# Table of electron affinity, minimum direct gap and mean nearest-neighbour distance for films that contain zinc

Calculations with r2SCAN+D3(BJ)-ATM in the unnamed code gave the electron affinity, minimum direct gap and mean nearest-neighbour distance shown here for 11 films that contain zinc.

```
crystal	crystal structure	film	electron affinity (eV)	minimum direct gap (eV)	mean nearest-neighbour distance (Å)
ZnAlNO(100)	Pca2_1	5.5 Å	3.061	2.583	1.7811
MgZn2O3(11-20)	P3m1	4.9 Å	3.410	2.348	1.8835
MgZnO2(11-20)	R-3m	7.5 Å	3.638	1.320	2.0338
Mg3Zn2O5(110)	I4/mmm	8.5 Å	2.260	3.207	2.0934
BaZnF4(010)	Cmc2_1	14.6 Å	2.139	5.435	2.0960
Sr2ZnCu2S2O2(100)	I4/mmm	7.9 Å	3.016	1.167	2.2302
ZnAlPS(11-20)	R3m	5.7 Å	4.362	1.500	2.2774
SrCaZn4P4(010)	C2/m	6.0 Å	3.115	1.192	2.4825
Sr2ZnAsP(110)	Cmc2_1	8.2 Å	1.631	1.433	2.5830
ZnHg2Te2Se(010)	–	13 Å, Se at the surface	4.452	0.728	2.5958
ZnHg2Te3(010)	–	13 Å, Te at the surface	4.092	0.948	2.6793
```

Crystals with a larger mean nearest-neighbour distance tend to have a smaller minimum direct gap. An exception is BaZnF4(010): its mean nearest-neighbour distance is larger than that of MgZn2O3(11-20) (2.0960 Å against 1.8835 Å), but its minimum direct gap is larger (5.435 eV against 2.348 eV). A further exception is Sr2ZnAsP(110): its mean nearest-neighbour distance is larger than that of Sr2ZnCu2S2O2(100) (2.5830 Å against 2.2302 Å), yet its minimum direct gap is larger (1.433 eV against 1.167 eV). Of all entries, BaZnF4(010) has the largest minimum direct gap, 5.435 eV, and ZnHg2Te2Se(010) the smallest minimum direct gap, 0.728 eV.